# Lattice parameter a, longitudinal speed of sound and elastic constant C12: calculated values for crystals of space group P4mm that contain cobalt

The 13 crystals of space group P4mm that contain cobalt in this table are compared by lattice parameter a, longitudinal speed of sound and elastic constant C12. The calculations used MACE-MPA-0 and were run in MACE.

<table>
<tr><th>crystal</th><th>a (Å)</th><th>longitudinal speed of sound (km/s)</th><th>C12 (GPa)</th></tr>
<tr><td>TiTaNbCo9</td><td>3.6422</td><td>5.999</td><td>172</td></tr>
<tr><td>CoCuPtMo9</td><td>3.9558</td><td>5.228</td><td>207</td></tr>
<tr><td>Ta5Co11</td><td>3.7464</td><td>4.994</td><td>180</td></tr>
<tr><td>TaAlCoRh</td><td>2.9199</td><td>5.484</td><td>140</td></tr>
<tr><td>FeCo2Ni4Pt</td><td>3.6076</td><td>5.585</td><td>160</td></tr>
<tr><td>CoNiCu2</td><td>2.5170</td><td>5.362</td><td>70</td></tr>
<tr><td>CoNi2Pt</td><td>2.6392</td><td>5.306</td><td>108</td></tr>
<tr><td>TaAlCoCu</td><td>2.8625</td><td>5.291</td><td>133</td></tr>
<tr><td>FeCo2Ni3</td><td>2.4920</td><td>6.041</td><td>83</td></tr>
<tr><td>TiCo3Ru3Mo</td><td>3.7722</td><td>6.045</td><td>169</td></tr>
<tr><td>NbAlCoRh</td><td>2.9082</td><td>6.162</td><td>118</td></tr>
<tr><td>ScVMnCo</td><td>2.9645</td><td>5.561</td><td>69</td></tr>
<tr><td>CoCu2Mo</td><td>2.6414</td><td>4.853</td><td>102</td></tr>
</table>

CoCuPtMo9 has the largest lattice parameter a in the table (3.9558 Å). The smallest lattice parameter a is found for FeCo2Ni3 (2.4920 Å). Crystals with a higher elastic constant C12 tend to have a larger lattice parameter a. CoNi2Pt and ScVMnCo run against this tendency. Although the elastic constant C12 of CoNi2Pt is higher, 108 GPa as against 69 GPa, its lattice parameter a (2.6392 Å) is smaller than that of ScVMnCo (2.9645 Å).